Point defects in crystals that contain oxygen: maximum atomic spin moment and maximum gap near the Fermi level

The table lists the maximum atomic spin moment and maximum gap near the Fermi level of 7 point defects in crystals that contain oxygen, calculated with PBEsol in CP2K 2026.2. All structures were first relaxed with r2SCAN, a method other than the one used here.

| crystal | crystal structure | defect | max. spin moment of an atom (μB) | max. gap near the Fermi level (eV) |
|---|---|---|---|---|
| TiO2 | I4_1/amd | Rh-doped, cell of 30 atoms | 0.596 | 1.28 |
| Y2TaNbO8 | C2 | P-doped, cell of 24 atoms | 0.736 | 1.41 |
| ZrTi2Pb3O9 | Pm | 5.56% N | 0.727 | 1.56 |
| YNbO4 | C2/c | 12.5% N | 0.783 | 2.23 |
| LuYTa2O8 | C2 | Ta interstitial, cell of 25 atoms | 0.484 | 2.45 |
| YAlO3 | R32 | 16.7% N | 0.792 | 2.60 |
| ZrHfGe2O8 | P422 | Y-doped, cell of 48 atoms | 0.044 | 3.60 |

The data give no clear sign that the maximum gap near the Fermi level depends on the maximum atomic spin moment.